### Computed bulk modulus and density of selected crystals with the zinc-blende structure

For 13 crystals with the zinc-blende structure, the bulk modulus and density were calculated with PBEsol using Quantum ESPRESSO 7.5, and the results are given below. The column for mean atomic mass follows from the formula of each crystal and does not depend on the calculations.

\begin{tabular}{lrrr}
\hline
crystal & bulk modulus (GPa) & density (g/cm³) & mean atomic mass (u) \\
\hline
AuI & 46.67 & 8.3 & 162 \\
HgTe & 42.25 & 7.9 & 164 \\
HgS & 60.53 & 7.6 & 116 \\
CdO & 105.27 & 6.6 & 64 \\
ZnTe & 52.00 & 5.7 & 96 \\
GeSn & 53.03 & 5.6 & 96 \\
ZrC & 153.43 & 5.3 & 52 \\
BAs & 140.97 & 5.2 & 43 \\
ZrAs & 81.33 & 5.1 & 83 \\
TiC & 173.72 & 3.9 & 30 \\
CsF & 17.10 & 3.7 & 76 \\
BP & 169.34 & 3.0 & 21 \\
MgO & 119.61 & 2.8 & 20 \\
\hline
\end{tabular}

Crystals with a higher bulk modulus mostly have a lower mean atomic mass. HgS goes against this tendency: its bulk modulus is higher than that of CsF (60.53 GPa against 17.10 GPa), yet its mean atomic mass is higher (116 u against 76 u). The bulk modulus ranges from 17.10 GPa for CsF to 173.72 GPa for TiC.